Calculated Fermi velocity, mean nearest-neighbour distance and minimum optical phonon frequency for crystals that contain hydrogen

This table covers 8 crystals that contain hydrogen. Listed are Fermi velocity, mean nearest-neighbour distance and minimum optical phonon frequency, calculated at the PBE level with SIESTA.

| crystal | mean Fermi velocity (×10⁵ m/s) | mean nearest-neighbour distance (Å) | min. optical phonon at Γ (cm⁻¹) |
|---|---|---|---|
| GaSnPbH (P3m1) | 5.71 | 2.21 | -72.71 |
| LaH2 (fluorite) | 5.20 | 2.45 | 791.31 |
| LuH2 (fluorite) | 7.23 | 2.17 | 951.20 |
| HfH2 (fluorite) | 2.81 | 2.05 | 1034.61 |
| NbH2 (fluorite) | 5.38 | 1.98 | 1064.62 |
| TiH2 (fluorite) | 1.90 | 1.92 | 1097.62 |
| CrH2 (fluorite) | 3.21 | 1.78 | 1104.28 |
| VH2 (fluorite) | 3.38 | 1.82 | 1148.56 |

VH2 has the highest minimum optical phonon frequency, 1148.56 cm⁻¹, and GaSnPbH the lowest, -72.71 cm⁻¹. In most pairs of crystals, the one with the higher minimum optical phonon frequency has the smaller mean nearest-neighbour distance. The tendency does not hold for LaH2 and GaSnPbH. With minimum optical phonon frequency values of 791.31 cm⁻¹ and -72.71 cm⁻¹, the mean nearest-neighbour distance of LaH2 is larger: 2.45 Å against 2.21 Å. Where a phonon frequency in the table is negative, the mode is imaginary, and the structure is unstable in this form.